Mean nearest-neighbour distance and minimum optical phonon frequency for a set of crystals of space group Fm-3m

The table below lists the mean nearest-neighbour distance and minimum optical phonon frequency of 11 crystals of space group Fm-3m, all calculated with MACE-MPA-0 in MACE.

| crystal | mean nearest-neighbour distance (Å) | min. optical phonon at Γ (cm⁻¹) |
|---|---|---|
| Sc2ZrCoO6 | 2.057 | -341 |
| TiGe2SnO6 | 2.122 | -254 |
| K3Sb | 3.651 | 65 |
| Ni7Pd | 2.538 | 115 |
| Rb2NaFeF6 | 2.239 | 70 |
| NaCa2OsO6 | 2.103 | -230 |
| K2TaVO6 | 2.107 | -221 |
| Sc6In2O | 2.440 | 101 |
| PaBa2LaO6 | 2.404 | -170 |
| YNbPb2O6 | 2.227 | -190 |
| RbPb2IO6 | 2.206 | -234 |

As a rule, though not always, a crystal with a larger mean nearest-neighbour distance also has a higher minimum optical phonon frequency. TiGe2SnO6 and NaCa2OsO6 show that the rule can fail. The mean nearest-neighbour distance is larger for TiGe2SnO6 (2.122 Å) than for NaCa2OsO6 (2.103 Å), whereas the minimum optical phonon frequency is lower for TiGe2SnO6 (-254 cm⁻¹) than for NaCa2OsO6 (-230 cm⁻¹).

The phonon frequencies are collected in the table. Following common practice, an imaginary frequency is written with a negative sign, and its presence means that this form of the structure is not stable.